Calculations with PBE in PySCF gave the density of states near the Fermi level and degree of spin polarisation near the Fermi level shown here. The set covers 9 crystals of three elements. Structures come from an earlier relaxation with PBEsol. The mean atomic mass was not computed in these runs. It is set by the composition.

\begin{tabular}{lrrr}
\hline
crystal & DOS within 0.2 eV of the Fermi level (states/eV per atom) & mean atomic mass (u) & degree of spin polarisation (\%) \\
\hline
NdAuPb (P6\_3mc) & 1.999 & 183 & 74.6 \\
LaGdAu4 (F-43m) & 0.856 & 181 & 11.3 \\
NdAuSn (P6\_3mc) & 3.330 & 153 & 85.5 \\
DyAuGe (P6\_3mc) & 1.780 & 144 & 95.0 \\
TaFe2W (Heusler) & 0.831 & 119 & 59.2 \\
ErNi4Au (F-43m) & 2.538 & 100 & 78.7 \\
LuYFe4 (F-43m) & 0.976 & 81 & 2.2 \\
RuPbO3 (cubic perovskite) & 0.607 & 71 & 3.0 \\
SrVO3 (cubic perovskite) & 0.316 & 37 & 14.8 \\
\hline
\end{tabular}

The degree of spin polarisation near the Fermi level spans from 2.2 % for LuYFe4 to 95.0 % for DyAuGe. A higher degree of spin polarisation near the Fermi level usually goes with a higher density of states near the Fermi level in this table. The trend fails for SrVO3 against LuYFe4. Degree of spin polarisation near the Fermi level: 14.8 % and 2.2 %. Density of states near the Fermi level: 0.316 states/eV per atom and 0.976 states/eV per atom. The density of states near the Fermi level of SrVO3 is lower despite the higher degree of spin polarisation near the Fermi level. Mean degree of spin polarisation near the Fermi level: 69.0 % for the 5 crystals that contain gold, 19.8 % for the others.